Crystals that contain gold: density of states near the Fermi level, density and mean nearest-neighbour distance

The numbers below are calculated, not measured: density of states near the Fermi level, density and mean nearest-neighbour distance for 20 crystals that contain gold, obtained with optB86b-vdW in VASP. Keep in mind that the mean atomic mass comes from the formula, not from the calculations.

```
crystal      structure  DOS within 0.2 eV of the Fermi level (states/eV per atom)  density (g/cm³)  mean nearest-neighbour distance (Å)  mean atomic mass (u)
Au5Pd              R32                                                      0.316             17.7                                 2.86                181.88
Ta3Au            Pm-3n                                                      1.474             17.4                                 2.68                184.95
AgAu5              R32                                                      0.304             17.3                                 2.88                182.12
AgAu3           I4/mmm                                                      0.277             16.7                                 2.90                174.69
Au5Sn              R32                                                      0.282             16.6                                 2.92                183.93
LiCdAu6         P4/mmm                                                      0.313             15.7                                 2.86                162.65
NbAu2           P6/mmm                                                      0.323             15.7                                 2.71                162.28
MnAu2           I4/mmm                                                      0.332             15.1                                 2.76                149.63
NiAu2Sn         P4/mmm                                                      0.670             14.1                                 2.84                142.84
ZnAu         CsCl type                                                      0.237             13.8                                 2.74                131.18
InAgAuPd          P3m1                                                      0.340             12.2                                 2.79                131.52
LiAu         CsCl type                                                      0.240             11.4                                 2.68                101.95
AuSn         NiAs type                                                      0.327             11.3                                 2.85                157.84
Ga2InAu2      P6_3/mmc                                                      0.350             10.5                                 2.68                129.64
Ga2Au     antifluorite                                                      0.322              9.6                                 2.66                112.14
AuSb2         fluorite                                                      0.325              9.2                                 2.96                146.83
LiZnAuSn         F-43m                                                      0.258              9.1                                 2.84                 97.00
LiMgAuPd         F-43m                                                      0.326              8.7                                 2.74                 83.66
CoAuSn8           C222                                                      0.443              8.4                                 2.71                120.56
Y2MgNiAu          Cmmm                                                      0.748              7.1                                 2.82                 91.56
```

There is a general tendency for the density to be higher when the mean atomic mass is higher, but it is a tendency, not a strict rule. For AuSb2 and LiAu, the mean atomic mass is 146.83 u and 101.95 u, and the density is 9.2 g/cm³ and 11.4 g/cm³. Here the crystal with the higher mean atomic mass has the lower density, against the tendency. Why is AuSb2 less dense than LiAu when its atoms are heavier? Each atom takes up more space, 26.63 Å³ against 14.84 Å³, and that more than makes up for the extra mass. The density ranges from 7.1 g/cm³ for Y2MgNiAu up to 17.7 g/cm³ for Au5Pd.